The following table presents calculated values of the minimum direct gap and effective electron mass for 9 crystals that contain tin. The calculations were performed in GPAW with LDA. Structural relaxation had been carried out beforehand with r2SCAN, and the resulting structures were used without further change.

| crystal | minimum direct gap (eV) | electron mass (mₑ) |
|---|---|---|
| CdSnS2 (P-4m2) | 0.79 | 0.3 |
| Tl2SnAs2S6 (P-3) | 0.95 | 0.4 |
| SnSeS (Cc) | 1.34 | 0.3 |
| SiSn3O8 (R-3) | 1.41 | 0.2 |
| SnSiO4 (P-42_1m) | 2.07 | 0.3 |
| Cs2SnCl6 (Fm-3m) | 2.47 | 0.5 |
| K2SnCl6 (P2_1/c) | 2.59 | 0.7 |
| ZrSnO4 (C2) | 2.59 | 0.8 |
| CsSnF3 (R3c) | 3.64 | 0.7 |

The minimum direct gap and the effective electron mass tend to increase together: crystals with a larger minimum direct gap mostly show a larger effective electron mass. Compared with CdSnS2, SiSn3O8 has the larger minimum direct gap (1.41 eV against 0.79 eV) and nevertheless the smaller effective electron mass (0.2 mₑ against 0.3 mₑ), contrary to the tendency.

A mean minimum direct gap of 1.03 eV is found for the 3 crystals that contain sulfur, compared with 2.46 eV for the rest of the table. Among these crystals, the minimum direct gap is largest for CsSnF3 (3.64 eV) and smallest for CdSnS2 (0.79 eV).